This table gives the density and volume per atom of 12 crystals that contain indium. The figures were calculated, using PBE within VASP. The column of mean atomic masses needs no calculation, since it comes straight from the formula.

```
crystal             density (g/cm³)  volume per atom (Å³)  mean atomic mass (u)
ScAlIn2N4 (Cmmm)                6.3                 11.75                 44.70
AlGa2In2N5 (I-4m2)              5.9                 13.12                 46.61
In2O3 (P6/mmm)                  5.5                 16.88                 55.53
Li2InAg (F-43m)                 5.5                 17.96                 59.14
LiIn2Cu3 (P-6m2)                6.3                 18.84                 71.20
Al5In3Au4 (P-42m)               8.5                 20.62                105.60
Lu3In2Pt3Sn (Amm2)             12.7                 21.17                162.06
AlGaIn2P4 (Pc)                  4.0                 23.56                 56.28
Al2In2AsP3 (Amm2)               3.9                 24.12                 56.43
In2CuAgSe4 (I-42m)              5.5                 27.12                 89.62
InAuSn8 (C222)                  7.6                 27.73                126.15
AlIn2Sb3 (P3m1)                 5.0                 34.35                103.65
```

The volume per atom ranges from 11.75 Å³ for ScAlIn2N4 up to 34.35 Å³ for AlIn2Sb3. There is a tendency, rather than a strict rule, for a higher mean atomic mass to accompany a larger volume per atom. One case running against this is LiIn2Cu3, whose mean atomic mass (71.20 u) exceeds that of AlGaIn2P4 (56.28 u) while its volume per atom (18.84 Å³) is smaller than that of AlGaIn2P4 (23.56 Å³). A further exception is Al5In3Au4, which has a higher mean atomic mass than Al2In2AsP3 (105.60 u compared with 56.43 u) but a smaller volume per atom (20.62 Å³ compared with 24.12 Å³). The mean atomic mass hardly separates Al5In3Au4 (105.60 u) from AlIn2Sb3 (103.65 u). The volume per atom, by contrast, does: 20.62 Å³ against 34.35 Å³.